We calculate the electron affinity and ionisation energy of 9 films that contain aluminium with PBE+D3(BJ), using GPAW, and collect the results in the table below. We take the structures from an earlier relaxation with LDA.

```
crystal          crystal structure                     film  electron affinity (eV)  ionisation energy (eV)
Al2InAs3(100)                I-4m2                    8.2 Å                   4.106                   5.124
AlAs(10-10)                      –  14 Å, As at the surface                   3.847                   5.306
AlIn2As2P(010)                  Cm                    4.1 Å                   3.606                   5.335
Al4As3P(10-10)                   –   14 Å, P at the surface                   3.880                   5.450
AlN(10-10)                wurtzite                   21.4 Å                   2.752                   5.589
AlInAsP(11-20)                 R3m                    8.1 Å                   4.048                   5.344
Al4As3N(10-10)                   –   14 Å, N at the surface                   3.666                   4.712
Al4SbAs3(10-10)                  –  14 Å, Sb at the surface                   3.761                   4.416
GaAlP2(11-20)                 P3m1                    5.7 Å                   4.442                   5.641
```

At the top of the range for electron affinity stands GaAlP2(11-20) with 4.442 eV. At the bottom stands AlN(10-10) with 2.752 eV. Across the table, electron affinity and ionisation energy vary without a clear pattern between them.